The Debye temperature, volume per atom and shear modulus of crystals of four elements

The following table gives the Debye temperature, volume per atom and shear modulus of 13 crystals of four elements. Every value in it was calculated with PET-OMAD-S in UPET 0.3.1.

\begin{tabular}{lrrrr}
\hline
crystal & structure & elastic Debye temperature (K) & volume per atom (Å³) & shear modulus (GPa) \\
\hline
PtPbTeSe & R3m & 134 & 24.2 & 13.9 \\
Pb4TeSeS2 & R3m & 188 & 28.2 & 24.1 \\
In6SbAsP4 & C222 & 250 & 27.2 & 26.2 \\
AlGaBSb3 & Imm2 & 282 & 24.8 & 32.5 \\
K4Li4TeS3 & I4mm & 294 & 23.1 & 15.8 \\
Y4Sb2AsP & P2/m & 306 & 25.6 & 42.5 \\
Mg4Ni3AgSb4 & P-43m & 314 & 19.1 & 40.1 \\
Al2InSbP2 & Cm & 324 & 24.5 & 31.9 \\
ZrTi2Mo2N5 & C2/m & 509 & 10.1 & 79.5 \\
Si3GeSn2N8 & Pm & 536 & 12.6 & 66.8 \\
YSc2In2N5 & R3m & 568 & 12.3 & 101.4 \\
Sc4GaInN6 & Cm & 679 & 11.1 & 117.1 \\
YSc2AlN4 & Cm & 753 & 11.3 & 126.6 \\
\hline
\end{tabular}

Broadly, I see Debye temperature and shear modulus rising and falling together here, in the sense that a higher Debye temperature tends to come with a higher shear modulus. Compare K4Li4TeS3 and In6SbAsP4. The Debye temperature is 294 K for K4Li4TeS3 and 250 K for In6SbAsP4, the shear modulus 15.8 GPa and 26.2 GPa. Here the crystal with the higher Debye temperature has the lower shear modulus, contrary to the trend. Splitting the table into the 3 crystals that contain scandium and the rest, I find mean values of shear modulus of 115.0 GPa and 37.3 GPa. At one end of the range in shear modulus stands YSc2AlN4 with 126.6 GPa, at the other PtPbTeSe with 13.9 GPa.